The table below holds the band gap, formation energy and mean nearest-neighbour distance of 13 crystals that contain sulfur. All values were calculated with PBEsol in the unnamed code.

```
crystal              band gap (eV)  formation energy (eV/atom)  mean nearest-neighbour distance (Å)
Na3Y3Se5S (Cm)                1.78                       -1.75                                 2.84
CsAg3S2 (C2/m)                0.38                       -0.42                                 2.64
NaLiIn4Ag2S8 (C2)             1.10                       -0.67                                 2.48
Ca2SF2 (P-3m1)                3.59                       -3.23                                 2.43
Al3GaS4 (I-42m)               0.00                       -0.49                                 2.43
Li4Cu3AgS4 (I-42m)            0.26                       -0.72                                 2.40
MgAg2GeSe2S2 (Fmm2)           0.33                       -0.47                                 2.37
V5S4 (I4/m)                   0.00                       -1.06                                 2.32
LiTi4CuS8 (F-43m)             0.00                       -1.33                                 2.30
Zr2SO3 (Pmn2_1)               0.91                       -2.85                                 2.24
Ag4SO (P-43m)                 0.80                       -0.02                                 2.09
Li4SeSO8 (P-1)                4.39                       -1.74                                 1.67
Li2SO4 (P2_1/c)               6.13                       -1.99                                 1.61
```

The formation energy does not follow the mean nearest-neighbour distance in any clear way here. At the extremes of mean nearest-neighbour distance stand Na3Y3Se5S with 2.84 Å and Li2SO4 with 1.61 Å.

As is usual for PBEsol, the calculated band gaps tend to be smaller than measured ones. Calculations of this kind do not show whether all of these crystals can be made, and some exist only on paper.